Calculated with PBEsol in SIESTA: minimum direct gap, effective electron mass and effective hole mass of 13 crystals that contain magnesium. These calculations used structures already relaxed with PBE. Unlike the other columns, the mean atomic mass needs no calculation. The formula fixes it.

| crystal | minimum direct gap (eV) | mean atomic mass (u) | electron mass (mₑ) | hole mass (mₑ) |
|---|---|---|---|---|
| Mg3ZnSi2O8 (R-3m) | 3.448 | 23 | 0.333 | 1.4 |
| Mg5ZnO6 (P31m) | 2.795 | 24 | 0.309 | 1.0 |
| Mg5Zn2O7 (I4/mmm) | 3.135 | 26 | 0.291 | 0.9 |
| MgZn4GeO6 (P3m1) | 1.085 | 38 | 0.231 | 3.0 |
| Mg2SiSnP4 (C2) | 1.550 | 40 | 0.357 | 0.3 |
| SrMgSO (R3m) | 2.147 | 40 | 0.290 | 0.6 |
| Mg2Zn3SeS4 (R3m) | 1.799 | 45 | 0.175 | 0.6 |
| MgCdSn2O6 (R3) | 1.549 | 47 | 0.205 | 2.3 |
| Mg5ZnSe5S (Pm) | 2.206 | 51 | 0.185 | 0.5 |
| Mg2SiSnAs4 (C2) | 0.823 | 62 | 0.078 | 0.2 |
| MgZnCd2Se4 (Pm) | 1.025 | 79 | 0.100 | 0.3 |
| MgZn4Te4Se (Imm2) | 1.246 | 88 | 0.097 | 0.2 |
| BaSrMg4Bi4 (P-3m1) | 0.398 | 116 | 0.032 | 0.1 |

MgZn4GeO6 has the largest effective hole mass in the table, 3.0 mₑ. BaSrMg4Bi4 has the smallest, 0.1 mₑ. Crystals with a larger effective hole mass mostly have a lower mean atomic mass. MgCdSn2O6 and Mg5Zn2O7 go against this. MgCdSn2O6 has the larger effective hole mass (2.3 mₑ against 0.9 mₑ), yet its mean atomic mass is higher: 47 u against 26 u. Of the crystals listed, 6 contain oxygen. For them the effective hole mass averages 1.5 mₑ. The remaining crystals average 0.3 mₑ.